# Table of Debye temperature, Poisson's ratio and bulk modulus: crystals that contain nitrogen

For 14 crystals that contain nitrogen, the following table gives the Debye temperature, Poisson's ratio and bulk modulus. All values were calculated with PET-OMAD-S, using UPET. Not every crystal considered here is necessarily one that can be made. Calculations of this type do not decide the question, and some of the crystals exist only on paper.

| crystal | structure | elastic Debye temperature (K) | Poisson's ratio | bulk modulus (GPa) |
|---|---|---|---|---|
| ZnH4SeN2 | P2_1 | 325.2 | 0.261 | 28.01 |
| Zr2HfN3 | Immm | 558.6 | 0.264 | 250.23 |
| TaW2CN2 | Amm2 | 527.1 | 0.271 | 349.88 |
| ScGa4InN6 | Cm | 506.5 | 0.305 | 161.62 |
| Al4SbP2N | P-4m2 | 408.9 | 0.323 | 88.92 |
| Zr2HfTiN4 | P2/m | 589.3 | 0.266 | 247.09 |
| GaIn2N3 | P-3m1 | 490.0 | 0.285 | 181.46 |
| AlTlPN | Pmc2_1 | 318.4 | 0.312 | 93.32 |
| Zr2HfTaN4 | P3m1 | 536.5 | 0.258 | 252.33 |
| YSc2AlN4 | Pm | 499.1 | 0.343 | 145.45 |
| Sr2BrN | R-3m | 285.5 | 0.248 | 47.99 |
| Mg2SiGeN4 | P2_1 | 725.3 | 0.262 | 161.67 |
| Mg2SiSnN4 | Pc | 610.7 | 0.274 | 144.71 |
| Ta2V2CN3 | P-6m2 | 592.5 | 0.282 | 314.40 |

Ordering the crystals by Debye temperature does not bring any evident order to their Poisson's ratio.